**Comparison of crystals that contain silicon by transverse speed of sound, bulk modulus and elastic constant C33**

The 9 crystals that contain silicon in the table were treated with PET-OMat-S in UPET, and their transverse speed of sound, bulk modulus and elastic constant C33 are given as calculated.

```json
[
  {"crystal": "Ag6MoSiO8", "structure": "R3", "transverse speed of sound (km/s)": 1.40, "bulk modulus (GPa)": 46, "C33 (GPa)": 81.51},
  {"crystal": "SiSn", "structure": "R-3m", "transverse speed of sound (km/s)": 2.16, "bulk modulus (GPa)": 48, "C33 (GPa)": 97.61},
  {"crystal": "CoNi7Si4", "structure": "P-3m1", "transverse speed of sound (km/s)": 2.92, "bulk modulus (GPa)": 207, "C33 (GPa)": 311.70},
  {"crystal": "Ti2PdSi2", "structure": "P4/mbm", "transverse speed of sound (km/s)": 4.04, "bulk modulus (GPa)": 152, "C33 (GPa)": 210.05},
  {"crystal": "Si9Sn", "structure": "R3m", "transverse speed of sound (km/s)": 4.27, "bulk modulus (GPa)": 77, "C33 (GPa)": 168.76},
  {"crystal": "W2Mo2Si7Ge", "structure": "P4mm", "transverse speed of sound (km/s)": 4.32, "bulk modulus (GPa)": 202, "C33 (GPa)": 444.88},
  {"crystal": "W2MoSi6", "structure": "I4/mmm", "transverse speed of sound (km/s)": 4.34, "bulk modulus (GPa)": 211, "C33 (GPa)": 475.49},
  {"crystal": "WSi4C5", "structure": "R3m", "transverse speed of sound (km/s)": 4.94, "bulk modulus (GPa)": 213, "C33 (GPa)": 494.55},
  {"crystal": "TiSi3C4", "structure": "P-4m2", "transverse speed of sound (km/s)": 5.04, "bulk modulus (GPa)": 189, "C33 (GPa)": 330.75}
]
```

Crystals with a higher elastic constant C33 tend to have a higher transverse speed of sound as well. CoNi7Si4 is an exception: its elastic constant C33 is higher than that of Si9Sn (311.70 GPa against 168.76 GPa), yet its transverse speed of sound is lower (2.92 km/s against 4.27 km/s). Averaged over the 3 crystals that contain tungsten, the transverse speed of sound is 4.53 km/s, against 3.30 km/s for the rest. At the top of the transverse speed of sound scale stands TiSi3C4 with 5.04 km/s, at the bottom Ag6MoSiO8 with 1.40 km/s.